Point defects in crystals that contain cobalt: maximum atomic spin moment and density of states near the Fermi level

Given: the maximum atomic spin moment and density of states near the Fermi level of 7 point defects in crystals that contain cobalt, as calculated with PBEsol in GPAW 26.7.0. A separate method, r2SCAN, was used to relax the structures first.

\begin{tabular}{lrrrr}
\hline
crystal & crystal structure & defect & max. spin moment of an atom (μB) & DOS within 0.4 eV of the Fermi level (states/eV per atom) \\
\hline
TaCo4Ir & F-43m & Ir vacancy, cell of 23 atoms & 1.34 & 1.387 \\
CoSi2 & fluorite & Fe-doped, cell of 48 atoms & 1.95 & 0.391 \\
TaCoW2 & F-43m & W vacancy (next to 4 Co and 4 W), cell of 31 atoms & 1.26 & 0.782 \\
FeCo & CsCl type & Rh-doped, cell of 32 atoms & 2.71 & 0.949 \\
BeCo & CsCl type & As-doped, cell of 32 atoms & 0.18 & 0.938 \\
In2CoAu2 & P3m1 & Ga-doped, cell of 30 atoms & 1.21 & 0.788 \\
TiCo3 & Cu3Au type & Hf-doped, cell of 32 atoms & 0.92 & 1.320 \\
\hline
\end{tabular}

- At 2.71 μB, the maximum atomic spin moment of Rh-doped FeCo is the largest. At 0.18 μB, that of As-doped BeCo is the smallest.
- Here the maximum atomic spin moment does not follow the density of states near the Fermi level in any clear pattern.
- With almost equal density of states near the Fermi level, 0.949 states/eV per atom for Rh-doped FeCo and 0.938 states/eV per atom for As-doped BeCo, the two still differ clearly in maximum atomic spin moment, 2.71 μB against 0.18 μB.